This table covers 7 crystals of space group P2_1 that contain platinum. It shows transverse speed of sound and lattice parameter c. These were computed with PET-OMat-S, using UPET 0.3.1.

| crystal | transverse speed of sound (km/s) | c (Å) |
|---|---|---|
| Pt2Bi3P | 1.44 | 6.6568 |
| MnPtSiGe | 2.29 | 5.1923 |
| MgAlPt2 | 2.00 | 5.0159 |
| Al4AgAu2Pt | 1.90 | 6.9078 |
| Pt2BiP3 | 2.61 | 6.0501 |
| PdPtSiGe | 2.00 | 5.8380 |
| Al2NiPt | 2.88 | 4.7775 |

The lattice parameter c ranges from 4.7775 Å for Al2NiPt to 6.9078 Å for Al4AgAu2Pt. As a rule, a higher transverse speed of sound comes with a smaller lattice parameter c. The rule is not strict. Compare Pt2BiP3 with MgAlPt2. Pt2BiP3 has the higher transverse speed of sound: 2.61 km/s against 2.00 km/s. Its lattice parameter c is larger, though: 6.0501 Å against 5.0159 Å.

These calculations do not show whether all of these crystals can be made. Some exist only on paper.